### Table of Fermi velocity and lattice parameter c for crystals of space group Pmm2 that contain tungsten

Calculated data: Fermi velocity and lattice parameter c of 6 crystals of space group Pmm2 that contain tungsten. Method: PBE. Program: SIESTA. Mean atomic mass comes from the formula alone, not from the calculations.

```
crystal  mean atomic mass (u)  mean Fermi velocity (×10⁵ m/s)  c (Å)
VWN2                     65.7                            3.78   4.88
CrWN2                    66.0                            3.28   4.82
WMoN2                    77.0                            5.34   4.99
CuIrWMo                 133.9                            4.04   4.83
PtIrWMo                 166.8                            5.04   4.91
AgIrW2                  166.9                            3.87   4.97
```

Lattice parameter c ranges from 4.82 Å for CrWN2 to 4.99 Å for WMoN2. There is a tendency here. Crystals with a larger lattice parameter c usually have a higher Fermi velocity. Compare VWN2 with CuIrWMo. VWN2 has the larger lattice parameter c (4.88 Å against 4.83 Å), but its Fermi velocity is lower (3.78 ×10⁵ m/s against 4.04 ×10⁵ m/s).